## Crystals of space group I-4 compared by density and volume per atom

For this comparison I took 10 crystals of space group I-4 and calculated their density and volume per atom with MACE-MPA-0, using MACE. Unlike the other values, the mean atomic mass comes straight from the chemical formula.

| crystal | mean atomic mass (u) | density (g/cm³) | volume per atom (Å³) |
|---|---|---|---|
| HfSiGeSnO8 | 44 | 7.1 | 10.29 |
| ZrHfTiGeO8 | 43 | 6.6 | 10.90 |
| Ni3P | 52 | 7.8 | 10.97 |
| ZrHfNbVO8 | 45 | 6.7 | 11.20 |
| NaH2N | 10 | 1.3 | 12.77 |
| LiMnPO4 | 22 | 2.8 | 13.18 |
| BaCaHfTiO6 | 50 | 6.3 | 13.18 |
| CrAgMoBiO8 | 49 | 6.0 | 13.72 |
| MgCu2SnS4 | 50 | 3.9 | 21.13 |
| AlPSe4 | 62 | 3.7 | 28.08 |

- The volume per atom and the density largely move against each other: the larger the one, the lower the other, as a rule.
- The rule does not hold for CrAgMoBiO8 compared with NaH2N. Its volume per atom is larger (13.72 Å³ versus 12.77 Å³), but its density is higher (6.0 g/cm³ versus 1.3 g/cm³).
- CrAgMoBiO8 has the larger volume per atom, yet it is denser than NaH2N. The reason is that its atoms are heavier on average, 49 u against 10 u. Density is the mean atomic mass divided by the volume per atom, so the heavier atoms more than make up for the extra room.
- A second exception involves MgCu2SnS4 and LiMnPO4: MgCu2SnS4 has the larger volume per atom (21.13 Å³ against 13.18 Å³), yet its density of 3.9 g/cm³ is higher than the 2.8 g/cm³ of LiMnPO4.
- The higher density of MgCu2SnS4 compared with LiMnPO4 comes down to atomic mass alone. Its atoms are roomier, but they are also heavier, 50 u on average against 22 u. Dividing mean atomic mass by volume per atom gives the density, and the heavier atoms tip the balance toward MgCu2SnS4.
- Of all the crystals in the table, AlPSe4 has the largest volume per atom, 28.08 Å³. The smallest volume per atom, 10.29 Å³, belongs to HfSiGeSnO8.

These calculations do not show which of the crystals can be made in practice. Some of them exist only on paper.